**Calculated Fermi velocity and density of states near the Fermi level of crystals of space group P4/mmm**

This table contains calculated Fermi velocity and density of states near the Fermi level for 17 crystals of space group P4/mmm. Method: PBE. Code: Quantum ESPRESSO. The atomic positions and cell shapes come from an earlier relaxation with PBEsol. The column of mean atomic mass is obtained directly from the composition.

```
crystal  mean atomic mass (u)  mean Fermi velocity (×10⁵ m/s)  DOS within 0.2 eV of the Fermi level (states/eV per atom)
TaVRu2                    109                            3.53                                                       0.96
ZnCdTe2                   108                            5.42                                                       0.48
Cu2AgIr                   107                            5.11                                                       0.58
NbRu                       97                            4.65                                                       1.16
HfTaC2                     96                            8.01                                                       0.27
In2CoCu                    88                            6.07                                                       0.39
NiCu2Ag                    73                            4.89                                                       0.50
Ti2AlRu                    56                            2.24                                                       0.96
CoPdSi2                    55                            4.30                                                       0.64
Al2CuRu                    55                            6.61                                                       0.30
Ti2CoCu                    55                            2.43                                                       1.22
CoRuSi2                    54                            3.92                                                       0.45
Al2CoRu                    53                            4.15                                                       0.53
Al2NiRu                    53                            5.35                                                       0.34
TiNiSi2                    41                            4.22                                                       0.48
FeCoO2                     37                            1.41                                                       0.81
Ti2CN                      30                            6.09                                                       0.31
```

The density of states near the Fermi level is highest for Ti2CoCu and lowest for HfTaC2, at 1.22 states/eV per atom and 0.27 states/eV per atom respectively. Crystals with a higher Fermi velocity tend to have a lower density of states near the Fermi level. The trend does not hold for Cu2AgIr relative to CoRuSi2: Fermi velocity 5.11 ×10⁵ m/s against 3.92 ×10⁵ m/s, density of states near the Fermi level 0.58 states/eV per atom against 0.45 states/eV per atom. The crystal with the higher Fermi velocity thus has the higher density of states near the Fermi level.